## Crystals of two elements and their volume per atom and minimum optical phonon frequency

This covers 10 crystals of two elements. For each one the table gives volume per atom and minimum optical phonon frequency, calculated with HSE06 in the unnamed plane-wave code.

| crystal | volume per atom (Å³) | min. optical phonon at Γ (cm⁻¹) |
|---|---|---|
| BaSn2 (CdI2 type) | 35.69 | 85.2 |
| RhSn (NiAs type) | 18.81 | 147.0 |
| Au7Sn (Fm-3m) | 18.20 | 35.0 |
| Ta3W (Fm-3m) | 17.38 | 145.8 |
| Al3Rh2 (P-3m1) | 15.16 | 169.7 |
| TiSi (Pnma) | 14.56 | 177.2 |
| Cu2Ag (P4/nmm) | 14.56 | 53.8 |
| RuMo (Pmma) | 14.30 | −62.4 |
| Sc3N2 (R-3m) | 14.16 | 131.9 |
| NiGe (Pnma) | 13.17 | 107.9 |

There is no clear trend between volume per atom and minimum optical phonon frequency in these crystals. A minus sign in the phonon table marks an imaginary frequency. Where you see one, the structure is not stable as given.